On the defect formation energy, outward shift of the neighbours and maximum shift of a host atom of carbon vacancies in crystals that contain carbon

The table lists defect formation energy, outward shift of the neighbours and maximum shift of a host atom for 7 carbon vacancies in crystals that contain carbon, calculated with PBEsol in GPAW.

```
crystal  crystal structure                                               defect  defect formation energy (eV)  mean outward shift of neighbours (Å)  max. shift of a host atom (Å)
Zr2CS             P6_3/mmc                          C vacancy, cell of 31 atoms                          3.07                                  0.07                          0.074
HfSiC2                P3m1            C vacancy (site 2 of 6), cell of 35 atoms                          1.86                                  0.04                          0.207
SiC                    R3m            C vacancy (site 3 of 5), cell of 39 atoms                          3.46                                  0.03                          0.049
Si7SnC8                 Cm            C vacancy (site 8 of 8), cell of 31 atoms                          2.32                                 −0.01                          0.516
TaSiC2                 R3m  C vacancy (next to 3 Si and 1 Ta), cell of 27 atoms                          1.43                                 −0.09                          0.351
WSiC2                 P3m1            C vacancy (next to 4 W), cell of 31 atoms                          0.04                                 −0.28                          0.302
Si3Ge2C               P3m1                          C vacancy, cell of 23 atoms                         −1.36                                 −1.29                          1.289
```

With 3.46 eV, the C vacancy in SiC tops the table in defect formation energy. At the bottom is the C vacancy in Si3Ge2C, with −1.36 eV. A higher defect formation energy mostly goes with a larger outward shift of the neighbours. One case against the tendency is the C vacancy in SiC versus the C vacancy in Zr2CS: defect formation energy 3.46 eV against 3.07 eV, but outward shift of the neighbours 0.03 Å against 0.07 Å, so the outward shift of the neighbours of the C vacancy in SiC is smaller. The energies given are for neutral defects and for exchange of atoms with the pure elements.